Computed minimum direct gaps for crystals of two elements

The table below lists the minimum direct gaps of 7 crystals of two elements, as calculated with PBEsol in SIESTA 5.4.2. Structural relaxation was carried out in advance with PBE, not with the method used for the values reported here. The mean atomic mass listed in the table is obtained from the formula and not from the calculations.

| crystal | minimum direct gap (eV) | mean atomic mass (u) |
|---|---|---|
| HfO2 (Pbca) | 3.83 | 70.16 |
| HfO2 (rutile) | 3.71 | 70.16 |
| BeTe (wurtzite) | 3.42 | 68.31 |
| ZrO2 (rutile) | 3.38 | 41.07 |
| Ga2O3 (Pbcn) | 2.17 | 37.49 |
| TiO2 (rutile) | 1.76 | 26.62 |
| WO3 (P6/mmm) | 1.23 | 57.96 |

The largest minimum direct gap in the table belongs to HfO2 (Pbca) (3.83 eV). The smallest belongs to WO3 (1.23 eV). A tendency is apparent: where the mean atomic mass is higher, the minimum direct gap is usually larger as well. One exception is WO3, compared with Ga2O3. Although the mean atomic mass of WO3 is higher (57.96 u against 37.49 u), its minimum direct gap (1.23 eV) is smaller than that of Ga2O3 (2.17 eV). Substituting one element by its heavier group neighbours increases the minimum direct gap step by step (TiO2 1.76 eV, ZrO2 3.38 eV, HfO2 (rutile) 3.71 eV).